### Young's modulus, density and elastic constant C33 of crystals that contain titanium, calculated values

Using UPET at the PET-OMAD-S level, I obtained the Young's modulus, density and elastic constant C33 of 16 crystals that contain titanium, as listed below.

| crystal | structure | Young's modulus (GPa) | density (g/cm³) | C33 (GPa) |
|---|---|---|---|---|
| ScTi6Mo | P-6m2 | 76.40 | 5.24 | 181.11 |
| TiNbRu6 | P4/mmm | 279.39 | 11.07 | 350.62 |
| TiNb2Mo3N6 | P3m1 | 480.87 | 8.37 | 688.74 |
| HfTi7S8 | P-6m2 | 255.83 | 5.46 | 329.95 |
| TiNb2N3 | P-6m2 | 433.57 | 7.42 | 663.29 |
| ZrTiMo4N6 | P-3m1 | 497.92 | 8.35 | 674.70 |
| ZrTiMoN3 | I4mm | 242.67 | 7.37 | 483.51 |
| Ti3TaGe2 | I4mm | 146.14 | 8.23 | 275.04 |
| HfTi3Ge2 | I4mm | 147.63 | 7.81 | 258.88 |
| TiNbC | R3m | 140.57 | 6.33 | 222.66 |
| TiW4 | R-3m | 247.83 | 16.67 | 377.49 |
| TiAlGa | I4_1md | 163.47 | 5.24 | 188.29 |
| ZrTiC2 | P4/mmm | 357.75 | 5.93 | 493.51 |
| Hf2TiNb2N5 | I4mm | 377.98 | 10.26 | 531.12 |
| Ti2GaSi | P6_3/mmc | 60.76 | 4.88 | 159.00 |
| Ti4SeS7 | R3m | 70.71 | 3.65 | 100.72 |

Among these crystals, the elastic constant C33 of TiNb2Mo3N6 is highest, at 688.74 GPa, while that of Ti4SeS7 is lowest, at 100.72 GPa. Crystals with a higher Young's modulus mostly have a higher elastic constant C33 as well. The tendency does not hold for TiNbRu6 and ZrTiMoN3: although the Young's modulus of TiNbRu6 (279.39 GPa) is higher than that of ZrTiMoN3 (242.67 GPa), the elastic constant C33 of TiNbRu6 (350.62 GPa) is lower than that of ZrTiMoN3 (483.51 GPa). A further exception is TiAlGa against Ti3TaGe2: TiAlGa has the higher Young's modulus (163.47 GPa versus 146.14 GPa), but its elastic constant C33 is lower, at 188.29 GPa compared with 275.04 GPa. Of the crystals in the table, 5 contain nitrogen. Their mean elastic constant C33 is 608.27 GPa, against 267.02 GPa for the remaining ones.